The following table contains calculated values of distance to the site's neighbours, change in volume per atom and substitution energy for 9 gallium-doped crystals that contain tellurium. The calculations were carried out in VASP with r2SCAN.

<table>
<tr><th>crystal</th><th>crystal structure</th><th>defect</th><th>mean distance to neighbours (Å)</th><th>change in volume (%)</th><th>substitution energy (eV)</th></tr>
<tr><td>MgPbTeSe</td><td>R3m</td><td>Ga-doped, cell of 28 atoms</td><td>3.131</td><td>-1.2</td><td>0.986</td></tr>
<tr><td>Ge2SnTe2Se</td><td>P3m1</td><td>Ga-doped, cell of 24 atoms</td><td>2.888</td><td>-0.6</td><td>-0.233</td></tr>
<tr><td>ZnCd3Te4</td><td>P-43m</td><td>Ga-doped, cell of 32 atoms</td><td>2.783</td><td>1.4</td><td>1.091</td></tr>
<tr><td>Al2CdTe4</td><td>I4_1/amd</td><td>Ga-doped, cell of 28 atoms</td><td>2.724</td><td>-0.8</td><td>0.860</td></tr>
<tr><td>Hg3Te2S</td><td>P3m1</td><td>Ga-doped, cell of 24 atoms</td><td>2.670</td><td>-0.8</td><td>-0.310</td></tr>
<tr><td>Zn5Te4S</td><td>R3m</td><td>Ga-doped, cell of 40 atoms</td><td>2.668</td><td>0.8</td><td>0.981</td></tr>
<tr><td>Mg2InAgTe4</td><td>I-42m</td><td>Ga-doped, cell of 32 atoms</td><td>2.653</td><td>-1.3</td><td>0.215</td></tr>
<tr><td>Cu2HgSiTe4</td><td>I-42m</td><td>Ga-doped, cell of 32 atoms</td><td>2.624</td><td>0.4</td><td>-0.748</td></tr>
<tr><td>MgHg2Te2S</td><td>P3m1</td><td>Ga-doped, cell of 24 atoms</td><td>2.281</td><td>0.3</td><td>1.548</td></tr>
</table>

The substitution energy does not follow the change in volume per atom in any clear way for the crystals listed here. The smallest change in volume per atom in this set, -1.3 %, belongs to Ga-doped Mg2InAgTe4, and the largest change in volume per atom, 1.4 %, belongs to Ga-doped ZnCd3Te4. Here the defects carry no charge. Atoms are taken from or given to the pure elements when the energies are calculated.